This table contains calculated ionisation energy, band gap and electron affinity for 6 films with (11-20) faces that contain oxygen. Method: r2SCAN+rVV10. Program: VASP 6.6.1. The calculations used structures previously relaxed with r2SCAN.

```
crystal,crystal structure,film,ionisation energy (eV),band gap (eV),electron affinity (eV)
NaCNO(11-20),R3m,8.6 Å,6.4,5.04,1.333
CdO(11-20),wurtzite,7.3 Å,6.1,0.96,5.094
MgZnO2(11-20),P3m1,4.9 Å,5.8,2.67,3.168
MgSiO3(11-20),R3c,4.8 Å,6.6,4.00,2.568
CsClO3(11-20),R3m,12.7 Å,6.6,5.82,0.817
Al2CO(11-20),P-6m2,8.6 Å,5.3,2.69,2.615
```

The electron affinity is largest for CdO(11-20) (5.094 eV) and smallest for CsClO3(11-20) (0.817 eV). Sorting by band gap gives the order obtained by sorting by electron affinity, reversed, for all entries.